**Films with (111) faces: electron affinity and minimum direct gap**

Calculated with r2SCAN in VASP, the electron affinity and minimum direct gap of 9 films with (111) faces are summarized in the following table. Prior to these calculations, all structures were relaxed with PBEsol.

| crystal | crystal structure | film | electron affinity (eV) | minimum direct gap (eV) |
|---|---|---|---|---|
| Ag2O(111) | – | 11 Å, O at the surface | 4.47 | 0.6 |
| Si3Br(111) | – | 9 Å, H-capped, Br at the surface | 4.44 | 1.8 |
| Cs2TeI6(111) | Fm-3m | 20.1 Å | 4.31 | 1.6 |
| Si(111) | diamond | 6.3 Å, H-capped | 3.43 | 2.4 |
| CaBrCl(111) | – | 8 Å, Br at the surface | 2.25 | 5.6 |
| Na2O(111) | antifluorite | 19.2 Å | 1.06 | 2.1 |
| SrF2(111) | fluorite | 16.6 Å | 0.83 | 7.4 |
| Ca2OsH6(111) | Fm-3m | 4.1 Å | 0.79 | 3.0 |
| C(111) | diamond | 12.3 Å, H-capped | 0.43 | 3.2 |

Across the table, electron affinity and minimum direct gap broadly move in opposite directions. Exceptions do occur. CaBrCl(111) has a larger electron affinity than Ca2OsH6(111) (2.25 eV against 0.79 eV), yet its minimum direct gap is larger (5.6 eV against 3.0 eV). At 7.4 eV, the minimum direct gap of SrF2(111) is the largest in the table. That of Ag2O(111), 0.6 eV, is the smallest.